Density, mean nearest-neighbour distance and effective electron mass of crystals of 5 elements

The table below lists the density, mean nearest-neighbour distance and effective electron mass of 15 crystals of 5 elements, as calculated with r2SCAN+D3(BJ) in VASP.

| crystal | structure | density (g/cm³) | mean nearest-neighbour distance (Å) | electron mass (mₑ) |
|---|---|---|---|---|
| Bi4Sb4Te5SeS6 | Pm | 6.4 | 2.89 | 0.34 |
| Bi2Sb2TeSe2S3 | Pm | 6.3 | 2.81 | 0.18 |
| Bi4Sb2Te3Se4S2 | P-1 | 6.9 | 2.80 | 0.15 |
| BiSb5Te3Se4S2 | P1 | 6.1 | 2.78 | 0.14 |
| Sc4Sb3AsTe4Se8 | R3m | 5.5 | 2.74 | 0.44 |
| Sc2SbAsTe2Se4 | Pm | 5.5 | 2.72 | 0.52 |
| GaSb3Te2Se2S2 | Cm | 5.6 | 2.64 | 0.36 |
| AlGa2In5Te3Se5 | Pm | 5.2 | 2.61 | 0.15 |
| W2Mo2Te3Se4S | Pm | 8.1 | 2.54 | 0.63 |
| AlGa2Tl3TeSe5 | Cm | 6.3 | 2.51 | 0.11 |
| W3MoTe2Se3S3 | Pm | 8.2 | 2.49 | 0.68 |
| W3MoTe2SeS5 | Pm | 7.8 | 2.46 | 0.65 |
| HgH3CSO3 | C2/c | 4.5 | 1.39 | 0.65 |
| PdH12C12N2Cl4 | P-1 | 2.1 | 1.30 | 0.97 |
| PtH12C12N2Cl4 | P-1 | 2.5 | 1.30 | 0.89 |

Crystals with a larger effective electron mass tend, on the whole, to have a smaller mean nearest-neighbour distance. One departure concerns Bi4Sb4Te5SeS6 and AlGa2Tl3TeSe5. With an effective electron mass of 0.34 mₑ, Bi4Sb4Te5SeS6 exceeds AlGa2Tl3TeSe5 (0.11 mₑ), while its mean nearest-neighbour distance, at 2.89 Å, is larger than that of AlGa2Tl3TeSe5, at 2.51 Å.